# Crystals of space group Imm2 that contain sulfur: density and volume per atom

Below are the density and volume per atom of 19 crystals of space group Imm2 that contain sulfur. The calculations used PET-MAD-S 1.6+D3(BJ) as implemented in UPET. The mean atomic mass was obtained from the formula and is not an output of the runs.

| crystal | density (g/cm³) | volume per atom (Å³) | mean atomic mass (u) |
|---|---|---|---|
| MgHg2Te2S | 6.45 | 30.59 | 119 |
| Cd2HgTe2S | 6.30 | 31.31 | 119 |
| MgHg4Se4S | 7.02 | 27.78 | 117 |
| WSeS | 8.42 | 19.37 | 98 |
| Cd3Pb2SeS4 | 5.43 | 29.32 | 96 |
| W3MoSe2S6 | 7.41 | 18.63 | 83 |
| MgCd4Se4S | 5.04 | 27.06 | 82 |
| Cd4HgS5 | 5.35 | 25.14 | 81 |
| W3MoS8 | 6.99 | 17.90 | 75 |
| ZnCd2SeS2 | 5.00 | 23.96 | 72 |
| Zn4CdSe4S | 5.26 | 22.79 | 72 |
| Mo2TeS3 | 5.77 | 19.95 | 69 |
| WMo3Se2S6 | 6.14 | 18.54 | 68 |
| As4TeSeS4 | 3.77 | 27.97 | 63 |
| MgZn4Se4S | 4.71 | 22.34 | 63 |
| Zn5TeSeS3 | 4.86 | 21.50 | 63 |
| NbReMo2S8 | 5.57 | 18.07 | 61 |
| Zn2CdS3 | 4.48 | 20.98 | 57 |
| Zn3SeS2 | 4.64 | 20.25 | 57 |

WSeS has the highest density in the table, 8.42 g/cm³, and As4TeSeS4 has the lowest density, 3.77 g/cm³. Compared pair by pair, the crystal whose density is higher usually has the higher mean atomic mass too.

The tendency does not hold for WMo3Se2S6 and MgCd4Se4S. Although WMo3Se2S6 has a higher density (6.14 g/cm³ against 5.04 g/cm³), its mean atomic mass of 68 u is lower than the 82 u of MgCd4Se4S. Density is mean atomic mass over volume per atom. The atoms of MgCd4Se4S are heavier than those of WMo3Se2S6, but the volume per atom of 27.06 Å³ against 18.54 Å³ is larger by more, so MgCd4Se4S is less dense. Down the group, the density rises without a break: MgZn4Se4S 4.71 g/cm³, MgCd4Se4S 5.04 g/cm³, MgHg4Se4S 7.02 g/cm³. The 4 crystals that contain tungsten have a mean density of 7.24 g/cm³, the others a mean of 5.31 g/cm³. With a density of 7.02 g/cm³ for MgHg4Se4S and 6.99 g/cm³ for W3MoS8, the two are close, yet their mean atomic masses differ: 117 u against 75 u.